Computed band gaps for a set of crystals that contain sulfur

Below we give the band gaps for 18 crystals that contain sulfur, as calculated with HSE06 in VASP. The crystal structures come from a prior relaxation with PBE+D3(BJ). Unlike the other columns, the mean atomic mass is not a calculated result. It follows from the formula alone.

```
crystal,structure,band gap (eV),mean atomic mass (u)
HgS,P3_221,2.18,116
In4Te2SeS,P3m1,0.90,103
W2TeS3,P3m1,0.98,99
W2TeS3,P-6m2,0.31,99
ZrHf2Se5S,P3m1,0.93,97
Sn3Te2S4,P3m1,0.00,82
TaWS4,P-3m1,0.00,82
Ga4Te2SeS,P3m1,1.21,81
W2Mo2Se3S5,Pm,1.31,80
InS,P-6m2,1.59,73
CdS,NiAs type,1.72,72
WS3,ReO3 type,0.00,70
PtSn2S6,P-3m1,1.39,69
CdCu2SnS4,C2,0.00,61
Al4Te2SeS,P3m1,1.56,59
Ti2Sn2SeS7,P3m1,0.46,53
ZnCdP2S6,C2,3.14,43
Al2SeS,P6_3mc,1.93,41
```

Along the series Al4Te2SeS 1.56 eV, Ga4Te2SeS 1.21 eV, In4Te2SeS 0.90 eV, only one element changes, moving down a group, and the band gap falls at each step. The entries do not reveal a consistent dependence of the band gap on the mean atomic mass. These results say nothing about whether all the crystals can be made, and several of them are so far only hypothetical.